What follows is a set of 6 point defects in crystals that contain cadmium, with the change in volume per atom and distance to the site's neighbours of each worked out by calculation with r2SCAN in the unnamed code.

| crystal | crystal structure | defect | change in volume (%) | mean distance to neighbours (Å) |
|---|---|---|---|---|
| Cd3As2 | P4_2/nmc | Te-doped, cell of 40 atoms | 2.00 | 3.050 |
| CdS | zinc blende | 6.25% I | 3.57 | 3.004 |
| ThCd2 | P6/mmm | 16.7% In | 1.58 | 2.928 |
| CaCdC2O6 | R-3 | Lu-doped, cell of 40 atoms | 1.16 | 2.233 |
| Mg2ZnCdO4 | P3m1 | F-doped, cell of 32 atoms | 1.75 | 2.226 |
| CdSbO3 | R3 | Ga-doped, cell of 40 atoms | −1.47 | 2.099 |

For change in volume per atom, CdS with 6.25% I sits at the upper end of the table with 3.57 % and Ga-doped CdSbO3 at the lower end with −1.47 %. On the whole, crystals with a larger distance to the site's neighbours also have a larger change in volume per atom, though the rule is not strict. One pair that breaks the pattern is Te-doped Cd3As2 and CdS with 6.25% I. Although Te-doped Cd3As2 has a larger distance to the site's neighbours (3.050 Å, compared with 3.004 Å for CdS with 6.25% I), its change in volume per atom is smaller (2.00 %, compared with 3.57 %). Averaged over the 3 crystals that contain oxygen, the change in volume per atom is 0.48 %. For the others, it is 2.38 %.